### Calculated volume per atom and elastic constant C33 for crystals of three elements

For 15 crystals of three elements, the table reports the volume per atom and elastic constant C33. These are calculated values: UPET was used with PET-OMat-S throughout.

```
crystal            volume per atom (Å³)  C33 (GPa)
K3Co2Cl7 (I4/mmm)                  25.6         45
Li2MgBi (P4/mmm)                   21.2         57
ZnSiSb2 (I-42d)                    28.3         79
BaZrGa6 (P4/mmm)                   21.5         84
Al4Sb3As (R3m)                     28.5        107
Si4Ge3Sn5 (P3m1)                   27.6        112
HfCrN2 (P3m1)                      12.8        146
Al2AsP (R3m)                       22.2        148
AlRhRu (I4mm)                      13.8        227
TiMo3C4 (P3m1)                     12.1        254
CaTiCo10 (P6/mmm)                  13.1        271
FeRu6Sb (P4/mmm)                   14.2        299
NiPdSi2 (P4mm)                     13.0        301
TiNb3N4 (R-3m)                     10.7        354
ZrSi7C8 (P3m1)                     11.2        475
```

The volume per atom and the elastic constant C33 tend to run in opposite directions here: a larger volume per atom usually comes with a lower elastic constant C33. Not every pair follows the trend. Si4Ge3Sn5, whose volume per atom is larger than that of Li2MgBi (27.6 Å³ versus 21.2 Å³), has an elastic constant C33 of 112 GPa, which is higher than the 57 GPa found for Li2MgBi.

The largest volume per atom in the table belongs to Al4Sb3As, at 28.5 Å³. The smallest belongs to TiNb3N4, at 10.7 Å³. If the table is split into the 3 crystals that contain titanium and the rest, the mean volume per atom is 12.0 Å³ for the first group and 20.0 Å³ for the second.